Listed here are formation energy and band gap for 13 crystals that contain zinc. The values were obtained from calculations with PBE in VASP 6.6.1. The mean atomic mass is not a calculated result. It follows directly from the chemical formula.

```
crystal     structure  mean atomic mass (u)  formation energy (eV/atom)  band gap (eV)
Na6ZnAlSn          Cm                 38.78                     -0.0303           0.00
ZnSe        NiAs type                 72.18                     -0.3877           0.00
Zn2Cd3O5         R-3m                 54.80                     -1.0904           0.00
Ca3Zn3B2N6       I4mm                 30.15                     -0.5068           0.00
Zn3WS6          Fm-3m                 57.23                      0.2704           0.00
Zn3Cd3TeS5       P3m1                 68.44                     -0.6279           0.20
ZnCdCo4O8       F-43m                 38.68                     -1.1296           0.66
Zn2SnO3            Cm                 49.58                     -1.2347           0.77
ZnCdTe2         I-42d                108.25                     -0.4579           0.78
MgZnCdO3       Cmc2_1                 41.68                     -1.6911           0.95
Zn4SiSnO8        P2/m                 38.31                     -1.6180           1.53
HfZn2O4        spinel                 53.32                     -2.1689           2.51
LiNbZnO4       P4_322                 32.75                     -2.2168           3.94
```

Crystals with a higher formation energy mostly have a smaller band gap. An exception is seen for ZnCdTe2 and Zn2Cd3O5: ZnCdTe2 has the higher formation energy of the two (-0.4579 eV/atom against -1.0904 eV/atom), yet its band gap is larger (0.78 eV against 0.00 eV). The highest formation energy in the table is found for Zn3WS6 (0.2704 eV/atom), the lowest for LiNbZnO4 (-2.2168 eV/atom). The mean formation energy is -1.5928 eV/atom for the 7 crystals that contain oxygen and -0.2900 eV/atom for all others. Band gaps are usually underestimated by PBE relative to measurement.